I ran PW91 calculations in VASP for 7 point defects in crystals that contain silicon. The table gives their maximum shift of a host atom and outward shift of the neighbours.

```
crystal,crystal structure,defect,max. shift of a host atom (Å),mean outward shift of neighbours (Å)
Si2GeSnO8,Cmmm,"O vacancy (next to 1 O, 2 Si and 1 Sn), cell of 23 atoms",0.813,-0.22
SiGe,P-3m1,"Ge-on-Si antisite (next to 4 Si), −1.2% biaxial strain in the (0001) plane, cell of 32 atoms",0.053,0.04
CoSi,P2_13,"Si-on-Co antisite, cell of 32 atoms",0.150,0.02
NbNiSi,half-Heusler,"Nb-on-Ni antisite, cell of 24 atoms",0.132,0.09
Si4Ge3Sn,Pmm2,"Si vacancy (site 3 of 4), cell of 31 atoms",0.397,-0.23
SiSn7,P3m1,"Sn vacancy (site 6 of 7), cell of 31 atoms",0.539,-0.35
CoNi3Si8,Pm-3m,"Ni vacancy, cell of 23 atoms",0.289,-0.05
```

The outward shift of the neighbours of the Nb-on-Ni antisite in NbNiSi is the largest here, 0.09 Å. The outward shift of the neighbours of the Sn vacancy in SiSn7 is the smallest, -0.35 Å. Outward shift of the neighbours and maximum shift of a host atom mostly move in opposite directions. Where the outward shift of the neighbours is larger, the maximum shift of a host atom is usually smaller. Against this, the O vacancy in Si2GeSnO8 has a larger outward shift of the neighbours than the Si vacancy in Si4Ge3Sn (-0.22 Å against -0.23 Å). Its maximum shift of a host atom, 0.813 Å, is larger than that of the Si vacancy in Si4Ge3Sn, 0.397 Å. The 3 crystals that contain tin have a mean outward shift of the neighbours of -0.27 Å. The others average 0.02 Å.